I calculated the density and mean nearest-neighbour distance of 9 crystals that contain fluorine with PET-OMAD-S, using UPET, and collect the results in the table below. The mean atomic mass is given for reference and comes from the chemical formula, not from any calculation. These calculations leave open whether each crystal can be made. Some of the structures exist only on paper.

```json
[
  {"crystal": "HfNF (half-Heusler)", "density (g/cm³)": 10.493, "mean nearest-neighbour distance (Å)": 2.215, "mean atomic mass (u)": 70.5},
  {"crystal": "AuF (rock salt)", "density (g/cm³)": 11.914, "mean nearest-neighbour distance (Å)": 2.469, "mean atomic mass (u)": 108.0},
  {"crystal": "BaHfO2F2 (R3m)", "density (g/cm³)": 7.466, "mean nearest-neighbour distance (Å)": 2.186, "mean atomic mass (u)": 64.3},
  {"crystal": "Rb2NaInF6 (Fm-3m)", "density (g/cm³)": 4.264, "mean nearest-neighbour distance (Å)": 2.300, "mean atomic mass (u)": 42.3},
  {"crystal": "Y2BrNF2 (P-6m2)", "density (g/cm³)": 4.948, "mean nearest-neighbour distance (Å)": 2.373, "mean atomic mass (u)": 51.6},
  {"crystal": "Cs3KF4 (Pm-3m)", "density (g/cm³)": 4.298, "mean nearest-neighbour distance (Å)": 2.917, "mean atomic mass (u)": 64.2},
  {"crystal": "ZnF2 (rutile)", "density (g/cm³)": 4.922, "mean nearest-neighbour distance (Å)": 2.027, "mean atomic mass (u)": 34.5},
  {"crystal": "K2BiSbF12 (Cmmm)", "density (g/cm³)": 3.756, "mean nearest-neighbour distance (Å)": 2.044, "mean atomic mass (u)": 39.8},
  {"crystal": "SnSF2 (P4/mmm)", "density (g/cm³)": 3.750, "mean nearest-neighbour distance (Å)": 2.167, "mean atomic mass (u)": 47.2}
]
```

Of the crystals in the table, Cs3KF4 has the largest mean nearest-neighbour distance, 2.917 Å, and ZnF2 has the smallest, 2.027 Å. Crystals with a higher mean atomic mass tend to have a larger mean nearest-neighbour distance as well, although the trend is not strict. This does not hold for HfNF and Y2BrNF2. Although HfNF has the higher mean atomic mass (70.5 u against 51.6 u), its mean nearest-neighbour distance (2.215 Å) is smaller than that of Y2BrNF2 (2.373 Å).